The table lists elastic constant C11 and shear modulus for 20 crystals that contain antimony. All values were calculated with PET-OMAD-S in UPET.

\begin{tabular}{lrrr}
\hline
crystal & structure & C11 (GPa) & shear modulus (GPa) \\
\hline
NaSbN2 & R-3m & 296.52 & 72 \\
In2Pt8Sb & P4/mmm & 247.93 & 57 \\
Sc6CdB2Sb & P4/mmm & 178.42 & 56 \\
Li2CuSb & P6\_3/mmc & 126.31 & 29 \\
Ga5InSbAs5 & P3m1 & 105.24 & 31 \\
MgHfSb2 & R-3m & 93.45 & 21 \\
AlIn2SbP2 & P3m1 & 91.36 & 24 \\
Ga7Sb6As & R3m & 91.18 & 27 \\
CaMg2SbAs & P-3m1 & 87.08 & 30 \\
In2BSb3 & I-4m2 & 84.11 & 22 \\
AlIn4Sb3As2 & R3m & 80.03 & 22 \\
Mg2Sb & I4/mmm & 77.54 & 17 \\
Ga4In3Sb7 & R3m & 77.01 & 22 \\
GaIn6Sb7 & R3m & 75.34 & 21 \\
BaNbAg2Sb4 & P4mm & 74.57 & 13 \\
AlIn3Sb4 & P3m1 & 72.12 & 21 \\
Ca4In4Sb3As & R3m & 68.99 & 29 \\
InAlSb2 & I-42d & 67.13 & 23 \\
K3Sb & P6\_3/mmc & 23.85 & 6 \\
K4ZnSbAs & R3m & 23.57 & 5 \\
\hline
\end{tabular}

The shear modulus and the elastic constant C11 tend to rise together in this table. The tendency fails for Ca4In4Sb3As and MgHfSb2. The shear modulus is 29 GPa for Ca4In4Sb3As and 21 GPa for MgHfSb2. The elastic constant C11 is 68.99 GPa for Ca4In4Sb3As and 93.45 GPa for MgHfSb2, so that of Ca4In4Sb3As is lower.